The table lists the mean nearest-neighbour distance, band gap and density of 12 crystals that contain scandium, calculated with HISS in the unnamed code.

```
crystal	structure	mean nearest-neighbour distance (Å)	band gap (eV)	density (g/cm³)
ScCu	CsCl type	2.83	0.00	5.2
ScCuTe2	I-42d	2.68	2.18	4.9
Y3ScO	Pm-3m	2.66	0.00	4.6
Mg2Sc6C	Fm-3m	2.47	0.00	2.8
ScZnCuSe3	Cm	2.46	2.65	4.7
Sc2Al2InN5	C2/m	2.08	3.67	5.3
ScN	P4_2/mnm	2.08	3.82	3.3
ScSbO3	R3m	1.99	5.30	4.9
ScNbO4	P2/c	1.93	6.09	4.9
ScAlN2	Cmmm	1.93	4.41	3.3
ScAl3N4	Amm2	1.89	5.14	3.2
ScVO4	I4_1/amd	1.76	5.06	3.8
```

As the mean nearest-neighbour distance increases, the band gap mostly decreases. Compare ScNbO4 with ScVO4: the mean nearest-neighbour distance is 1.93 Å against 1.76 Å, while the band gap is 6.09 eV against 5.06 eV, so ScNbO4 has the larger band gap despite the larger mean nearest-neighbour distance. The mean nearest-neighbour distance barely differs between Mg2Sc6C (2.47 Å) and ScZnCuSe3 (2.46 Å), while the band gap does: 0.00 eV against 2.65 eV.